### Heat capacity at 300 K, minimum optical phonon frequency and maximum zone-centre phonon frequency without LO shift of crystals of three elements

For 18 crystals of three elements, the heat capacity at 300 K, minimum optical phonon frequency and maximum zone-centre phonon frequency without LO shift given below were obtained from PET-OMAD-S calculations performed with UPET.

```
crystal   structure  isobaric heat capacity at 300 K (J/(K·mol of atoms))  min. optical phonon at Γ (cm⁻¹)  max. phonon at Γ, no LO shift (cm⁻¹)
BAsO4           I-4                                                  15.1                            204.9                                917.08
LaCo2Si2     I4/mmm                                                  22.5                            146.2                                391.28
NaLiS        P4/nmm                                                  23.0                            138.7                                444.65
Al4Sb3P       P-43m                                                  22.4                             67.3                                361.75
LiOsO3          R3c                                                  19.4                            161.6                                686.33
GaAl3N4       P-4m2                                                  16.1                            177.2                                803.37
VMoC2         P-3m1                                                  18.3                            204.8                                678.67
Cd2TeSe       P-4m2                                                  24.3                             34.8                                168.21
Sc3InB        Pm-3m                                                  22.5                            108.3                                435.61
Sn3Te2S       P-3m1                                                  25.9                             27.1                                172.21
Al3Sb2P        P3m1                                                  22.3                             43.9                                407.24
GaInAs2         R3m                                                  23.7                             43.6                                240.36
CaAl2Si2      P-3m1                                                  22.2                            120.2                                373.55
TiPtSi         Pnma                                                  22.5                             78.8                                435.74
Ga2BiP        I-42d                                                  23.3                             46.3                                339.29
RuAsS        P2_1/c                                                  22.0                            133.6                                448.82
GaCuTe2       I-42d                                                  24.2                             50.0                                201.52
Zn2BeSe3      I-4m2                                                  22.7                             65.2                                504.81
```

The highest maximum zone-centre phonon frequency without LO shift in the table is that of BAsO4, at 917.08 cm⁻¹, whereas Cd2TeSe, at 168.21 cm⁻¹, has the lowest. There is a tendency for the maximum zone-centre phonon frequency without LO shift to increase along with the minimum optical phonon frequency: crystals with a higher minimum optical phonon frequency mostly have a higher maximum zone-centre phonon frequency without LO shift. An exception is LaCo2Si2: its minimum optical phonon frequency (146.2 cm⁻¹) is higher than that of Zn2BeSe3 (65.2 cm⁻¹), yet its maximum zone-centre phonon frequency without LO shift (391.28 cm⁻¹) is lower than that of Zn2BeSe3 (504.81 cm⁻¹). The mean maximum zone-centre phonon frequency without LO shift is 180.65 cm⁻¹ for the 3 crystals that contain tellurium and 497.90 cm⁻¹ for the rest of the set.